### Computed minimum direct gaps for crystals that contain aluminium

For 10 crystals that contain aluminium, the minimum direct gaps were calculated with LDA using Elk 10.4.9. The results are tabulated below. Before these calculations, the structures were relaxed with PBEsol. Unlike the other columns, the mean atomic mass came from the formula rather than from the calculations.

| crystal | structure | mean atomic mass (u) | minimum direct gap (eV) |
|---|---|---|---|
| Al2SbP | P-4m2 | 51.7 | 0.551 |
| GaAlAs2 | P3m1 | 61.6 | 0.592 |
| AlGa2As3 | I-4m2 | 65.2 | 0.680 |
| AlGaAsP | Pmm2 | 50.7 | 1.277 |
| AlInP2 | R3m | 50.9 | 1.426 |
| AlInP2 | P-4m2 | 50.9 | 1.563 |
| ScAlN2 | Pmc2_1 | 25.0 | 2.221 |
| Al2InN3 | Immm | 35.1 | 2.388 |
| ScAlN2 | P-4m2 | 25.0 | 2.811 |
| Al2O3 | R3m | 20.4 | 4.102 |

In general, the mean atomic mass was lower where the minimum direct gap was larger. AlGa2As3 (minimum direct gap 0.680 eV, mean atomic mass 65.2 u) and Al2SbP (minimum direct gap 0.551 eV, mean atomic mass 51.7 u) did not fit: the crystal with the larger minimum direct gap had the higher mean atomic mass. Of all entries, Al2O3 gave the largest minimum direct gap (4.102 eV) and Al2SbP the smallest (0.551 eV).